## Crystals that contain magnesium compared by mean nearest-neighbour distance, density and effective electron mass

Tabulated are calculated mean nearest-neighbour distance, density and effective electron mass (PBEsol, GPAW 26.7.0) for 10 crystals that contain magnesium.

```json
[
  {"crystal": "Mg2SiO4 (spinel)", "mean nearest-neighbour distance (Å)": 1.79, "density (g/cm³)": 3.5, "electron mass (mₑ)": 0.383},
  {"crystal": "MgGeN2 (P2_1/c)", "mean nearest-neighbour distance (Å)": 1.91, "density (g/cm³)": 4.1, "electron mass (mₑ)": 0.246},
  {"crystal": "MgZn4CdO6 (R3)", "mean nearest-neighbour distance (Å)": 1.98, "density (g/cm³)": 5.5, "electron mass (mₑ)": 0.157},
  {"crystal": "NaMgHCl2 (P2/m)", "mean nearest-neighbour distance (Å)": 2.35, "density (g/cm³)": 2.2, "electron mass (mₑ)": 0.439},
  {"crystal": "MgAl2Se4 (I-42m)", "mean nearest-neighbour distance (Å)": 2.44, "density (g/cm³)": 3.8, "electron mass (mₑ)": 0.182},
  {"crystal": "MgAl2Se2S2 (I4_1md)", "mean nearest-neighbour distance (Å)": 2.46, "density (g/cm³)": 3.5, "electron mass (mₑ)": 0.367},
  {"crystal": "Mg5HgTe2Se3S (Cm)", "mean nearest-neighbour distance (Å)": 2.58, "density (g/cm³)": 4.2, "electron mass (mₑ)": 0.158},
  {"crystal": "MgCd2HgSe4 (Cm)", "mean nearest-neighbour distance (Å)": 2.61, "density (g/cm³)": 5.7, "electron mass (mₑ)": 0.064},
  {"crystal": "MgZnCd4Te4Se2 (P3m1)", "mean nearest-neighbour distance (Å)": 2.67, "density (g/cm³)": 5.5, "electron mass (mₑ)": 0.071},
  {"crystal": "KMgSb (P4/nmm)", "mean nearest-neighbour distance (Å)": 3.13, "density (g/cm³)": 3.3, "electron mass (mₑ)": 0.280}
]
```

Crystals with a higher density mostly have a smaller effective electron mass. One departure: Mg2SiO4 exceeds KMgSb in density (3.5 g/cm³ against 3.3 g/cm³), while its effective electron mass of 0.383 mₑ is larger than the 0.280 mₑ of KMgSb. Crystals that contain cadmium (3 in total) average 0.097 mₑ in effective electron mass, the others 0.294 mₑ.